### Calculated elastic constant C12, minimum optical phonon frequency and elastic constant C44 of crystals of space group P3m1

Calculations with PET-OMat-S in UPET 0.3.1 were carried out for 11 crystals of space group P3m1. The table gives the resulting elastic constant C12, minimum optical phonon frequency and elastic constant C44.

```
crystal	C12 (GPa)	min. optical phonon at Γ (cm⁻¹)	C44 (GPa)
Ta2NbMoP4	114.8	107	183.91
Hf2CrCN2	154.6	87	140.05
CoRh	138.1	90	92.46
HfWSi	98.8	109	91.70
NiCuPt	137.7	86	60.63
LaLuS3	69.4	63	33.94
TiAlCo	49.1	84	33.23
Al4Ga2SbAs5	38.8	36	30.35
Mg2ZnCdTe4	29.2	25	11.70
LiAgCl2	18.5	42	5.95
InAuSb2	38.4	41	5.28
```

- There is a general tendency for the elastic constant C44 to be higher in crystals with a higher minimum optical phonon frequency.
- The tendency does not hold for HfWSi and Hf2CrCN2: with 109 cm⁻¹ the minimum optical phonon frequency of HfWSi is higher than the 87 cm⁻¹ of Hf2CrCN2, while the elastic constant C44 of HfWSi, 91.70 GPa, is lower than that of Hf2CrCN2, 140.05 GPa.
- Hf2CrCN2 and NiCuPt have nearly the same minimum optical phonon frequency (87 cm⁻¹ and 86 cm⁻¹), yet their elastic constants C44 differ clearly, at 140.05 GPa and 60.63 GPa.
- The minimum optical phonon frequency ranges from 25 cm⁻¹ for Mg2ZnCdTe4 to 109 cm⁻¹ for HfWSi.